Here are 9 films with (110) faces, with their work function and density of states near the Fermi level as calculated with vdW-DF-cx using VASP 6.6.1. Structural relaxation was done beforehand, with r2SCAN.

```
crystal        crystal structure    film  work function (eV)  DOS within 0.2 eV of the Fermi level (states/eV per atom)
AlPt(110)              CsCl type   4.3 Å               5.104                                                        0.6
NiRu(110)                 P4/mmm   7.2 Å               5.140                                                        1.7
Hf2TiC3(110)              I4/mmm  11.3 Å               4.314                                                        0.2
ZrTi2CN2(110)               I4mm   8.7 Å               3.042                                                        0.3
PtRu(110)                 P4/mmm   9.5 Å               5.448                                                        1.4
ZnRu2Ge(110)              P4/mmm   6.3 Å               4.852                                                        1.2
HfAl(110)                   Cmcm  12.3 Å               3.370                                                        0.9
InAs(110)              rock salt   4.0 Å               4.752                                                        0.4
AlRu2W(110)              Heusler  10.7 Å               4.927                                                        0.6
```

NiRu(110) tops the list for density of states near the Fermi level with 1.7 states/eV per atom, while Hf2TiC3(110) comes last with 0.2 states/eV per atom. Where the density of states near the Fermi level is higher, the work function is mostly larger too. Not every pair fits. With a density of states near the Fermi level of 1.2 states/eV per atom, ZnRu2Ge(110) is ahead of AlPt(110) at 0.6 states/eV per atom, but its work function of 4.852 eV is smaller than the 5.104 eV of AlPt(110). Among the 4 crystals that contain ruthenium, the mean density of states near the Fermi level is 1.2 states/eV per atom. For all the others it is 0.5 states/eV per atom.